**Crystals that contain arsenic, calculated densities**

The table lists the densities of 11 crystals that contain arsenic, calculated with LDA in GPAW 26.7.0. No calculation is involved in the mean atomic mass, which is determined by the formula.

| crystal | mean atomic mass (u) | density (g/cm³) |
|---|---|---|
| AsP (R3m) | 53 | 4.89 |
| Ga2AsP (F-43m) | 61 | 4.81 |
| GaInAsP (P3m1) | 73 | 5.13 |
| GaIn2AsP2 (Imm2) | 73 | 5.06 |
| Ga2InAs3 (Imm2) | 80 | 5.56 |
| Ga3SbAs2 (I-4m2) | 80 | 5.53 |
| Ga4Sb3As (P-43m) | 90 | 5.68 |
| InAs (Pa-3) | 95 | 6.39 |
| CdSnAs2 (P-4m2) | 95 | 5.86 |
| SbAsTe2Se (R3m) | 106 | 6.61 |
| WAs2 (C2/m) | 111 | 11.26 |

At 11.26 g/cm³, the density of WAs2 is the highest in the set. That of Ga2AsP, 4.81 g/cm³, is the lowest. As a rule, though with exceptions, the crystals with a higher density also have a higher mean atomic mass.

The tendency does not hold for AsP and Ga2AsP. Although AsP has the higher density, 4.89 g/cm³ compared with 4.81 g/cm³, its mean atomic mass of 53 u is lower than the 61 u of Ga2AsP. The mean density is 4.97 g/cm³ among the 4 crystals that contain phosphorus and 6.70 g/cm³ among the others.

With LDA, volumes tend to come out slightly too small, and densities correspondingly slightly too large.